Distance to the site's neighbours and change in volume per atom of point defects in crystals that contain antimony

The values below are calculated with PBEsol in the unnamed plane-wave code and cover the distance to the site's neighbours and change in volume per atom of 14 point defects in crystals that contain antimony.

| crystal | crystal structure | defect | mean distance to neighbours (Å) | change in volume (%) |
|---|---|---|---|---|
| BaZnSnSb2 | Cmc2_1 | S-doped, cell of 30 atoms | 3.0995 | -0.789 |
| NaSbSe2 | R-3m | Br-doped, cell of 64 atoms | 3.0356 | 0.835 |
| ZrZn4Sb2As2 | P4/mmm | Bi-doped, cell of 36 atoms | 3.0352 | 2.329 |
| Mg3Sb2 | P-3m1 | Ag-doped, −1.5% biaxial strain in the (0001) plane, cell of 45 atoms | 3.0254 | -0.480 |
| Al5In2Sb6As | Cm | Pb-doped, cell of 28 atoms | 2.9313 | 2.712 |
| In3SbTe2 | Immm | P-doped, cell of 30 atoms | 2.7898 | -2.236 |
| In6SbAsP4 | C222 | Pb-doped, cell of 24 atoms | 2.7657 | 1.877 |
| AlGa3In2SbAs5 | Cm | Cd-doped, cell of 36 atoms | 2.6564 | -0.887 |
| In2Ni6BiSb | Pmm2 | 8.33% Mn | 2.6179 | 1.367 |
| Ga4CdSb4Se | R3m | As-doped, cell of 40 atoms | 2.5192 | -0.630 |
| Al2SbAs | R3m | Zn-doped, cell of 32 atoms | 2.5160 | -0.548 |
| AlGa3SbAsP2 | Aem2 | Si-doped, cell of 32 atoms | 2.3417 | -0.495 |
| Ga3SbAs2 | P3m1 | 12.5% C | 2.0483 | -5.259 |
| SbO2 | C2/c | Te-doped, cell of 36 atoms | 2.0377 | 1.525 |

No consistent trend links the change in volume per atom to the distance to the site's neighbours among the crystals listed. For the 4 crystals that contain gallium, we find a mean change in volume per atom of -1.818 %. The remaining crystals average 0.659 %.